# Crystals that contain nitrogen and their densities of states near the Fermi level

Calculations with optB88-vdW in CP2K provided the densities of states near the Fermi level for the 14 crystals that contain nitrogen in the following table. Before these calculations, all structures had been relaxed with r2SCAN. From the formula alone follows the mean atomic mass, so this column is not a calculated result.

```
crystal	DOS within 0.2 eV of the Fermi level (states/eV per atom)	mean atomic mass (u)
Hf2Ta3N5 (Amm2)	0.47	97
Ta2Nb2CN3 (P3m1)	0.54	75
ZrHfN2 (P-6m2)	0.27	74
Zr2Hf2CN3 (R-3m)	0.29	74
TaMo2N3 (R32)	0.53	69
Ba2CaN2 (I4/mmm)	0.92	69
TaNb2CN2 (Amm2)	0.44	68
TaNb3CN3 (Pmm2)	0.47	64
ZrHfNb2N4 (Pmm2)	0.43	64
Ti2TaN3 (R32)	0.76	53
Nb3VCN3 (Pmm2)	0.54	48
Nb2VN3 (R32)	0.15	46
Ti3MoN2 (Imm2)	0.72	45
Ti2N (rutile)	0.50	37
```

Between mean atomic mass and density of states near the Fermi level, the table shows no evident trend. At 0.92 states/eV per atom, the density of states near the Fermi level of Ba2CaN2 is the highest in the table, while Nb2VN3 has the lowest, 0.15 states/eV per atom. The 3 crystals that contain zirconium have a mean density of states near the Fermi level of 0.33 states/eV per atom, while the others average 0.55 states/eV per atom.